### Volume per atom and density of crystals of the CdI2 type

We calculated the volume per atom and density of 14 crystals of the CdI2 type with PBE, using VASP 6.6.1, and the results are collected in the table. The mean atomic mass comes straight from the formula and is not an outcome of the calculations.

```
crystal,volume per atom (Å³),density (g/cm³),mean atomic mass (u)
Zn2O,12.23,6.6,49
Mg2O,13.83,2.6,22
TaSi2,15.51,8.5,79
WMo2,15.90,13.1,125
Ta2Sn,19.38,13.7,160
Na2Rh,20.02,4.1,50
TaHg2,20.51,15.7,194
As2Se,21.26,6.0,76
WSe2,23.48,8.1,114
Li2Bi,24.91,5.0,74
PtTe2,25.96,9.6,150
HfPb2,27.52,11.9,198
Na2Bi,29.15,4.8,85
Sr2Ru,34.52,4.4,92
```

As a rule, though not a strict one, the crystals with a higher mean atomic mass are also those with a higher density. The tendency does not always hold. For Sr2Ru the mean atomic mass is 92 u, for Zn2O it is 49 u. The density of Sr2Ru is 4.4 g/cm³, which is lower than the 6.6 g/cm³ of Zn2O. That Sr2Ru is less dense than Zn2O despite its heavier atoms follows from the room they take up. The volume per atom is 34.52 Å³ for Sr2Ru and 12.23 Å³ for Zn2O, and since density is mean atomic mass divided by volume per atom, this accounts for the difference. The density spans from 2.6 g/cm³ for Mg2O up to 15.7 g/cm³ for TaHg2. Averaged over the 3 crystals that contain tantalum, the density comes to 12.6 g/cm³. For the remaining crystals the mean is 6.9 g/cm³.